Using MACE-MPA-0 in MACE 0.3.16, we calculated the density and volume per atom of 13 crystals of four elements, and the results are listed below. Mean atomic mass needs no calculation of the crystal. It is fixed by the formula.

```
crystal       structure  density (g/cm³)  volume per atom (Å³)  mean atomic mass (u)
Cs2SnI4Br2         Imm2             4.21                46.050                116.88
Sr2Pb2As3Cl3         Cm             5.04                30.361                 92.08
Ca4TeCI2           C2/m             3.83                30.034                 69.22
VBiSe2O2           Cmmm             6.36                19.577                 74.98
Sc2Ta2GaAs         F222             9.20                17.940                 99.41
Li2NbSbO6          Amm2             3.63                14.859                 32.45
LaTiSnO6            I-4             5.31                13.944                 44.61
CaZrIn2O6           R32             5.62                13.499                 45.69
InAgW2O8           P2/c             7.44                13.365                 59.86
Cd2AgH3O         P4/mmm             6.27                13.317                 50.24
Sr2ZrGeO6         Fm-3m             5.62                12.865                 43.51
Ti2V2CN            C2/m             5.26                11.758                 37.27
HfTiGe2O8          Immm             6.45                10.716                 41.63
```

On the whole, volume per atom and mean atomic mass go together here: where the volume per atom is larger, the mean atomic mass is usually higher too. Exceptions exist. Take Li2NbSbO6: its volume per atom, 14.859 Å³, is larger than that of Cd2AgH3O, 13.317 Å³. Yet its mean atomic mass, 32.45 u, is lower than that of Cd2AgH3O, 50.24 u. A further exception is Ca4TeCI2 compared with Sc2Ta2GaAs. Its volume per atom is larger, 30.034 Å³ against 17.940 Å³, but its mean atomic mass of 69.22 u is lower than the 99.41 u of Sc2Ta2GaAs. On average, the volume per atom is 14.018 Å³ for the 8 crystals that contain oxygen, and 27.229 Å³ for the others. Of all entries, Cs2SnI4Br2 has the largest volume per atom at 46.050 Å³, and HfTiGe2O8 has the smallest volume per atom at 10.716 Å³.

Not every crystal here is necessarily makeable, and these calculations cannot settle that. Some exist only on paper.